For 10 crystals that contain aluminium, we calculated the formation energy and volume per atom with PBEsol, using VASP, and the results are collected in the table below. Unlike the other columns, the mean atomic mass comes from the formula rather than from the calculations.

| crystal | structure | formation energy (eV/atom) | mean atomic mass (u) | volume per atom (Å³) |
|---|---|---|---|---|
| Hf4Al6AgAu | C2/m | -0.47 | 98.39 | 17.1 |
| AlIn3Sb2As2 | Pm | -0.15 | 95.60 | 29.9 |
| Al2GaInSb2As2 | Pm | -0.19 | 78.98 | 27.1 |
| TiTaAl2 | P4/mmm | -0.32 | 70.70 | 16.0 |
| Al2B3Sb5 | Imm2 | 0.30 | 69.52 | 21.9 |
| Zn2Al3InSe8 | C2 | -0.73 | 68.45 | 24.3 |
| LaAl2BiO6 | R3 | -2.83 | 49.78 | 10.8 |
| ScAl2Ni3 | P-3m1 | -0.63 | 45.83 | 12.9 |
| Al6CoAg | P-6m2 | -0.06 | 41.09 | 15.6 |
| Sc4AlGaIn2N8 | Cm | -1.14 | 38.64 | 11.0 |

As a rule, though not without exceptions, a larger volume per atom goes along with a higher mean atomic mass in this set. An exception is Al2GaInSb2As2: its volume per atom is larger than that of Hf4Al6AgAu (27.1 Å³ against 17.1 Å³), yet its mean atomic mass is lower (78.98 u against 98.39 u). The volume per atom ranges from 10.8 Å³ for LaAl2BiO6 up to 29.9 Å³ for AlIn3Sb2As2.